Listed here are 9 point defects in crystals that contain molybdenum together with their distance to the site's neighbours and change in volume per atom, each calculated with SevenNet-0+D3(BJ) in SevenNet.

```
crystal      crystal structure                      defect  mean distance to neighbours (Å)  change in volume (%)
Mo2Te2SeS                 P3m1                      25% Sb                           2.7613                  -0.4
WMo3SeS7                  P3m1   I-doped, cell of 48 atoms                           2.7447                   1.9
WMoTe2SeS                   Cm  Ta-doped, cell of 24 atoms                           2.6599                   0.3
Mo4SeS7                   P3m1                    14.3% As                           2.6012                   2.0
WMoTe2S2                  P3m1  As-doped, cell of 36 atoms                           2.5411                  -0.6
WMo3Se2S6                 P3m1                     16.7% P                           2.4409                  -0.9
Mo4Te3Se2S3                 Cm                       25% P                           2.4332                  -1.4
MoTeSe                  P6_3mc   P-doped, cell of 24 atoms                           2.4232                  -1.2
W2Mo2SeS7                 P3m1                       25% V                           2.3964                  -0.5
```

There is a general tendency for the change in volume per atom to be larger in crystals whose distance to the site's neighbours is larger. The tendency does not hold for Mo2Te2SeS with 25% Sb and Mo4SeS7 with 14.3% As. Although the distance to the site's neighbours of Mo2Te2SeS with 25% Sb is larger (2.7613 Å, compared with 2.6012 Å), its change in volume per atom of -0.4 % is smaller than the 2.0 % of Mo4SeS7 with 14.3% As. The comparison of WMo3Se2S6 with 16.7% P with W2Mo2SeS7 with 25% V gives one more exception. WMo3Se2S6 with 16.7% P has the larger distance to the site's neighbours (2.4409 Å, against 2.3964 Å for W2Mo2SeS7 with 25% V), while its change in volume per atom of -0.9 % is nonetheless smaller than the -0.5 % found for W2Mo2SeS7 with 25% V. Of the crystals in the table, 5 contain tellurium. Their mean change in volume per atom is -0.7 %, while that of the other crystals is 0.6 %.